The values in the table were not taken from experiment but calculated with PW91 in GPAW 26.7.0: they gave the minimum direct gaps of 6 crystals that contain zinc. The calculations started from structures that had been relaxed with PBE. We obtained the mean atomic mass from the formula of each crystal, not from the calculations.

```
crystal            mean atomic mass (u)  minimum direct gap (eV)
ZnPdPb2O6 (R3)                       68                      0.4
MgZn4SnO6 (P3m1)                     42                      0.6
Zn2CdHg3S6 (P3m1)                    86                      0.2
MgZn2CdO4 (Pm)                       41                      0.8
Zn3CdF8 (Pm-3m)                      38                      3.1
ZnO (zinc blende)                    41                      0.6
```

At one end of the range stood Zn3CdF8, with a minimum direct gap of 3.1 eV, the largest minimum direct gap in the table. At the other end stood Zn2CdHg3S6, with 0.2 eV. The table showed a tendency for the minimum direct gap to be smaller in crystals whose mean atomic mass was higher.